**Calculated minimum direct gaps for crystals that contain silicon**

For 14 crystals that contain silicon, the table reports the minimum direct gaps, computed at the PBE level in GPAW 26.7.0. The geometries used here were obtained from an earlier relaxation with PBEsol. Mean atomic masses are derived from the formulas and do not depend on the calculations.

| crystal | structure | minimum direct gap (eV) | mean atomic mass (u) |
|---|---|---|---|
| ZnCu2SiS4 | Pmn2_1 | 1.384 | 43.60 |
| SiSn3O8 | R-3 | 1.441 | 42.68 |
| SiSn6O8 | P6_3mc | 1.695 | 57.89 |
| ZrHfSi2Ge4O16 | C2/m | 1.785 | 36.35 |
| SiGe2SnO8 | C2/m | 1.884 | 35.00 |
| Zn4Si2GeSnN8 | P1 | 1.937 | 38.82 |
| Si3GeO8 | R-3 | 2.869 | 23.74 |
| Mg4Si2GeSnN8 | P1 | 3.031 | 28.55 |
| CdSi2SnO7 | C2 | 3.076 | 36.30 |
| Si3N4 | I-43d | 4.270 | 20.04 |
| ZrSiO4 | P2 | 4.669 | 30.55 |
| Li8SiO6 | P6_3cm | 4.690 | 11.97 |
| MgSiN2 | R-3m | 5.218 | 20.10 |
| SiCO4 | P2_1 | 6.402 | 17.35 |

- The minimum direct gap ranges from 1.384 eV for ZnCu2SiS4 to 6.402 eV for SiCO4.
- In general, a higher mean atomic mass is accompanied by a smaller minimum direct gap, with some exceptions.
- One case that departs from this is CdSi2SnO7, whose mean atomic mass of 36.30 u exceeds the 23.74 u of Si3GeO8, while its minimum direct gap of 3.076 eV is larger than the 2.869 eV of Si3GeO8.
- The mean minimum direct gap is 2.177 eV for the 6 crystals that contain tin and 3.911 eV for the rest of the table.